## Crystals that contain selenium: mean nearest-neighbour distance and density

Listed are 15 crystals that contain selenium with their mean nearest-neighbour distance and density, as calculated with PET-OMAD-S in UPET 0.3.1. The mean atomic mass column follows directly from each formula and was not calculated.

| crystal | structure | mean atomic mass (u) | mean nearest-neighbour distance (Å) | density (g/cm³) |
|---|---|---|---|---|
| AuSe | C2/m | 137.97 | 2.4551 | 10.28 |
| Hg5Te3Se2 | R3m | 154.37 | 2.7204 | 7.94 |
| ZrPbSeO2 | P4mm | 81.88 | 2.2823 | 7.10 |
| Cd3SnSe4 | P4/mmm | 96.48 | 2.8104 | 6.89 |
| Ge4SnTe4Se | R3m | 99.86 | 2.8450 | 6.33 |
| Ge3Sn3Te3SeS2 | Cm | 91.66 | 2.8000 | 5.95 |
| Zn5Te3Se2 | R3m | 86.76 | 2.5154 | 5.60 |
| Sc2GeTe3Se | Imm2 | 89.19 | 2.7878 | 5.51 |
| Zn3CdSe4 | P3m1 | 78.05 | 2.4618 | 5.46 |
| Ga4Te3Se3 | Pm | 89.86 | 2.5083 | 5.36 |
| Sr4Se3O | Pm-3m | 75.42 | 3.0058 | 4.61 |
| MgCdSe2 | P6_3mc | 73.66 | 2.5896 | 4.50 |
| MgCd2SeS2 | P3m1 | 65.37 | 2.5013 | 4.32 |
| Na3AsSe4 | I-43m | 57.47 | 2.5866 | 3.94 |
| Mg6TeSe3S2 | C2 | 47.87 | 2.5097 | 3.07 |

The mean nearest-neighbour distance ranges from 2.2823 Å for ZrPbSeO2 to 3.0058 Å for Sr4Se3O. The mean atomic mass varies without clear regard to the mean nearest-neighbour distance. AuSe and Zn3CdSe4 have nearly the same mean nearest-neighbour distance (2.4551 Å and 2.4618 Å) but clearly different mean atomic mass (137.97 u and 78.05 u).